## Crystals that contain scandium: calculated volume per atom and Young's modulus

Here we give the volume per atom and Young's modulus for 12 crystals that contain scandium. These are calculated values, obtained with PET-OMat-S in UPET.

```
crystal,structure,volume per atom (Å³),Young's modulus (GPa)
Sc2Al3GaN6,C2/m,9.7,358.6
Sc3AlSi,Pm-3m,24.7,98.4
Y3ScHg4,Im-3m,24.9,71.9
ScCo,CsCl type,15.2,139.7
ScZrPt4,F-43m,17.6,233.3
Sc2AlN3,Cmc2_1,12.5,180.2
Sc5AlN6,C2/m,11.1,348.8
ScGa3In2N6,Cm,13.6,172.5
ScNbGe2Te2,P4mm,21.1,126.4
ScGaInN3,Cm,14.0,157.0
Sc3AlInN5,C2/c,11.2,308.9
NaSc3HgSb3As,R3m,32.1,29.4
```

Sc2Al3GaN6 has the highest Young's modulus in the set, at 358.6 GPa, while the lowest Young's modulus belongs to NaSc3HgSb3As, at 29.4 GPa. In this set, a higher Young's modulus generally comes with a smaller volume per atom, although the relation is not strict. Compare ScZrPt4 and ScGa3In2N6. The Young's modulus of ScZrPt4 (233.3 GPa) is higher than that of ScGa3In2N6 (172.5 GPa), but the volume per atom of ScZrPt4 (17.6 Å³) is larger than that of ScGa3In2N6 (13.6 Å³). Among the crystals that contain nitrogen, 6 in number, the mean Young's modulus is 254.3 GPa, against 116.5 GPa among the others.